For 8 films that contain indium, we calculated the band gap and electron affinity with PBE, using SIESTA. The results are collected in the following table. The crystal structures had been relaxed with PBEsol before these calculations.

| crystal | crystal structure | film | band gap (eV) | electron affinity (eV) |
|---|---|---|---|---|
| GaInBi2(11-20) | P3m1 | 4.6 Å | 1.16 | 3.214 |
| InBP2(11-20) | R3m | 7.3 Å | 0.60 | 4.322 |
| AlIn2Sb2As(11-20) | P3m1 | 8.8 Å | 0.93 | 3.733 |
| InP(110) | zinc blende | 4.2 Å | 1.83 | 3.399 |
| Ga3In2As5(100) | I-4m2 | 4.1 Å | 1.35 | 3.590 |
| GaInS2(100) | Pmn2_1 | 5.7 Å | 0.72 | 4.764 |
| Ga4InAs2P3(11-20) | R3m | 4.0 Å | 1.78 | 3.541 |
| In3AsPN(11-20) | P3m1 | 8.0 Å | 0.67 | 4.245 |

On the whole, a larger electron affinity tends to come with a smaller band gap. An exception: Ga4InAs2P3(11-20) has an electron affinity of 3.541 eV and GaInBi2(11-20) one of 3.214 eV, so the electron affinity of Ga4InAs2P3(11-20) is larger. Even so, the band gap of Ga4InAs2P3(11-20) (1.78 eV) is larger than that of GaInBi2(11-20) (1.16 eV). Looking at the band gap column, the values range from 0.60 eV for InBP2(11-20) up to 1.83 eV for InP(110).